We calculated electron affinity and band gap for 9 films with (110) faces with PBE, running GPAW. The values follow. The crystal structures were relaxed beforehand with PBEsol.

| crystal | crystal structure | film | electron affinity (eV) | band gap (eV) |
|---|---|---|---|---|
| HgS(110) | zinc blende | 12.5 Å | 5.011 | 0.506 |
| CdS(110) | zinc blende | 18.6 Å | 4.575 | 1.393 |
| InAs(110) | zinc blende | 12.9 Å | 4.239 | 0.601 |
| MgCdSe2(110) | I-42d | 12.7 Å | 4.112 | 1.934 |
| Ga2BiSb(110) | – | 9 Å, Sb at the surface | 3.872 | 0.358 |
| CdTe(110) | zinc blende | 11.5 Å | 3.806 | 1.403 |
| GaCuSe2(110) | I-42d | 4.0 Å | 3.425 | 1.891 |
| Li2GeO3(110) | Cmc2_1 | 14.3 Å | 2.487 | 3.507 |
| CsCl(110) | rock salt | 9.7 Å | 1.198 | 4.296 |

The largest electron affinity is that of HgS(110), at 5.011 eV, and the smallest is that of CsCl(110), at 1.198 eV. Crystals with a larger electron affinity mostly have a smaller band gap. The tendency fails for CdS(110) and Ga2BiSb(110): electron affinity 4.575 eV against 3.872 eV, band gap 1.393 eV against 0.358 eV. The crystal with the larger electron affinity, CdS(110), has the larger band gap.